Runs in VASP with rSCAN gave the density and volume per atom of the 17 crystals of two elements listed in the table. The column for mean atomic mass came from the chemical formula alone, not from any calculation.

```
crystal     structure  mean atomic mass (u)  density (g/cm³)  volume per atom (Å³)
LiC6           P6/mmm                    11              2.2                  8.33
MgTe         wurtzite                    76              3.7                 33.77
NbN            I4_1md                    53              8.0                 11.05
YP2            P6/mmm                    50              4.5                 18.56
Fe2Sb          P4/nmm                    78              8.1                 15.98
PdTe2       CdI2 type                   121              7.9                 25.21
Be2C     antifluorite                    10              2.5                  6.69
AlOs        CsCl type                   109             13.4                 13.46
ZrH          P4_2/mmc                    46              5.9                 13.07
IrSe2          rutile                   117              9.3                 20.83
OsAs2            Pnnm                   113             11.0                 17.08
Pd3Sn      Cu3Au type                   109             11.3                 16.06
WO3         ReO3 type                    58              7.0                 13.76
BiAs              R3m                   142              8.2                 28.69
GaIn2           P-62m                   100              7.0                 23.82
VN          NiAs type                    32              6.3                  8.60
Mg3P       Cu3Au type                    26              2.3                 18.57
```

MgTe came out with the largest volume per atom (33.77 Å³), while Be2C had the smallest volume per atom (6.69 Å³). The table showed a tendency for the mean atomic mass to be higher in crystals whose volume per atom was larger. Mg3P and AlOs were one exception. Although Mg3P had the larger volume per atom (18.57 Å³, against 13.46 Å³ for AlOs), its mean atomic mass of 26 u was lower than the 109 u of AlOs.